Point defects in crystals that contain tungsten: maximum gap near the Fermi level and distance to the site's neighbours

Listed here are 10 point defects in crystals that contain tungsten together with their maximum gap near the Fermi level and distance to the site's neighbours, each calculated with PBEsol in Quantum ESPRESSO.

| crystal | crystal structure | defect | max. gap near the Fermi level (eV) | mean distance to neighbours (Å) |
|---|---|---|---|---|
| SrWO4 | I4_1/a | Nb-doped, cell of 24 atoms | 4.127 | 1.8604 |
| ZnWO4 | F-43m | 25% V | 3.947 | 1.7024 |
| CaWO4 | I4_1/a | Nb-doped, cell of 24 atoms | 3.796 | 1.8653 |
| WPb2O5 | C2/m | 12.5% Sb | 2.724 | 2.3215 |
| WSnO5 | C2 | Al-doped, cell of 28 atoms | 2.351 | 1.9338 |
| WS2 | – | 14.3% V, sheet | 1.550 | 2.3472 |
| WO3 | P4/nmm | Mo-doped, −1% biaxial strain in the (001) plane, cell of 32 atoms | 0.468 | 1.8505 |
| W3MoO12 | P4 | 8.33% F | 0.410 | 2.0090 |
| Sr2NiWO6 | I4/m | 16.7% N | 0.372 | 1.8433 |
| WMoO6 | Cmcm | V-doped, cell of 32 atoms | 0.307 | 1.8258 |

Nb-doped SrWO4 shows the largest maximum gap near the Fermi level, 4.127 eV, whereas V-doped WMoO6 shows the smallest, 0.307 eV. The table does not suggest any clear connection between the distance to the site's neighbours and the maximum gap near the Fermi level. For Nb-doped CaWO4 and Sr2NiWO6 with 16.7% N the distance to the site's neighbours is 1.8653 Å and 1.8433 Å, nearly equal, whereas the maximum gap near the Fermi level is clearly different, 3.796 eV and 0.372 eV.